### Computed distance to the site's neighbours and change in volume per atom for point defects in crystals that contain boron

The table below lists the distance to the site's neighbours and change in volume per atom of 14 point defects in crystals that contain boron, all calculated with PET-OMAD-S in UPET 0.3.1.

```
crystal    crystal structure                                                                defect  mean distance to neighbours (Å)  change in volume (%)
AlB2SbP2                P3m1                                            Si-doped, cell of 24 atoms                            2.034                −3.024
BaB6                   Pm-3m                                            La-doped, cell of 28 atoms                            3.100                −2.321
YB2C2                 P4/mbm                                            Ti-doped, cell of 40 atoms                            2.619                −2.071
YB6                    Pm-3m                                                               8.33% C                            1.640                −1.743
CaB6                   Pm-3m                                                               4.17% C                            1.652                −1.330
HfB2                  P6/mmm                                             C-doped, cell of 24 atoms                            1.765                −1.051
NbB2                  P6/mmm  Ti-doped, +1.2% biaxial strain in the (0001) plane, cell of 24 atoms                            2.408                −0.954
LaAl2Ru2B             P4/mmm                                                                 25% C                            2.028                −0.693
TlBAsP                   R3m                                                              7.69% Ge                            2.206                −0.533
B2SbAs                 P-4m2                                            Sn-doped, cell of 32 atoms                            2.233                −0.094
Pd3B                    Pnma                                                                 25% C                            2.121                −0.049
Ga3B4P7                I-4m2                                                              16.7% Ge                            2.290                 0.101
B6As                    R-3m                                            Si-doped, cell of 28 atoms                            2.024                 3.802
TaNbB2                  Amm2                                                              12.5% Cl                            2.339                 4.224
```

The distance to the site's neighbours ranges from 1.640 Å for YB6 with 8.33% C up to 3.100 Å for La-doped BaB6. Knowing the change in volume per atom of a crystal here tells us little about its distance to the site's neighbours.